For 7 crystals of two elements, the table gives the heat capacity at 300 K and phonon-limited electron mobility at 300 K. These are calculated values, obtained with PBEsol in Quantum ESPRESSO. The mobility also draws on other calculations: HSE06 bands from VASP, and GGA electron–phonon couplings from Quantum ESPRESSO.

```json
[
  {"crystal": "MgTe", "structure": "rock salt", "isobaric heat capacity at 300 K (J/(K·mol of atoms))": 25, "electron mobility at 300 K (cm²/(V s))": 224},
  {"crystal": "PtS", "structure": "P4_2/mmc", "isobaric heat capacity at 300 K (J/(K·mol of atoms))": 22, "electron mobility at 300 K (cm²/(V s))": 387},
  {"crystal": "ZnS", "structure": "zinc blende", "isobaric heat capacity at 300 K (J/(K·mol of atoms))": 23, "electron mobility at 300 K (cm²/(V s))": 459},
  {"crystal": "SiGe", "structure": "zinc blende", "isobaric heat capacity at 300 K (J/(K·mol of atoms))": 22, "electron mobility at 300 K (cm²/(V s))": 881},
  {"crystal": "BP", "structure": "zinc blende", "isobaric heat capacity at 300 K (J/(K·mol of atoms))": 15, "electron mobility at 300 K (cm²/(V s))": 1398},
  {"crystal": "GaN", "structure": "wurtzite", "isobaric heat capacity at 300 K (J/(K·mol of atoms))": 18, "electron mobility at 300 K (cm²/(V s))": 1617},
  {"crystal": "InN", "structure": "zinc blende", "isobaric heat capacity at 300 K (J/(K·mol of atoms))": 20, "electron mobility at 300 K (cm²/(V s))": 10424}
]
```

- The heat capacity at 300 K ranges from 15 J/(K·mol of atoms) for BP up to 25 J/(K·mol of atoms) for MgTe.
- In most of the table, the phonon-limited electron mobility at 300 K falls as the heat capacity at 300 K rises, so that a higher heat capacity at 300 K tends to come with a lower phonon-limited electron mobility at 300 K.
- One exception: InN has a higher heat capacity at 300 K than BP (20 J/(K·mol of atoms) against 15 J/(K·mol of atoms)), while its phonon-limited electron mobility at 300 K is higher (10424 cm²/(V s) against 1398 cm²/(V s)).